Computed volumes per atom of selected crystals that contain barium

We calculated the volumes per atom of 11 crystals that contain barium with PBE+U, using VASP. The results are summarized in the table. The mean atomic mass in the table follows from the chemical formula alone.

```
crystal	structure	mean atomic mass (u)	volume per atom (Å³)
BaSrGd4O8	Pmc2_1	70	16.1
Ba4In2Ni2O9	Fmmm	61	17.1
Ba3CoRhO6	C2/c	61	15.5
Ba3Cr2IrO9	P6_3/mmc	57	13.5
Ba3LaMn2O8	Amm2	56	14.9
BaSrMnO4	Pna2_1	49	16.9
BaPrMn2O6	P4/mmm	48	12.3
Ba3Ti2VO9	C222_1	47	13.4
Ba2CrSO6	I4/mmm	45	12.7
BaCaV2O7	Immm	36	12.8
BaTiAl2O6	R32	34	11.1
```

- In most cases, a crystal whose mean atomic mass is higher also has a larger volume per atom.
- The trend does not hold for Ba3CoRhO6 and BaSrMnO4. Although Ba3CoRhO6 has a higher mean atomic mass (61 u versus 49 u), its volume per atom is smaller, at 15.5 Å³ compared with 16.9 Å³.
- The volume per atom is largest for Ba4In2Ni2O9 and smallest for BaTiAl2O6, with values of 17.1 Å³ and 11.1 Å³.

Calculations of this kind do not show whether all of these crystals can be made, and some of them exist only on paper.